Calculated with PET-MAD-S 1.6 in UPET 0.3.1, the Young's modulus, formation energy, density and maximum zone-centre phonon frequency without LO shift of 8 crystals of space group C2/m are collected in the table below.

```
crystal    Young's modulus (GPa)  formation energy (eV/atom)  density (g/cm³)  max. phonon at Γ, no LO shift (cm⁻¹)
Hf5TiC6                      418                      -1.096             11.5                                   695
WCS                          304                       0.233             10.7                                   923
TaAl6W                       244                      -0.300              7.2                                   382
ZrWSi4                       237                      -0.320              7.1                                   373
V2SeS                        208                      -0.837              6.1                                   407
Ga6SbPSe4                     70                      -0.291              6.1                                   235
NaAg4Cl5                      24                      -0.936              4.8                                   196
Na6ZnCd2                      18                      -0.019              2.8                                   195
```

Where the Young's modulus is higher, the density is usually higher too.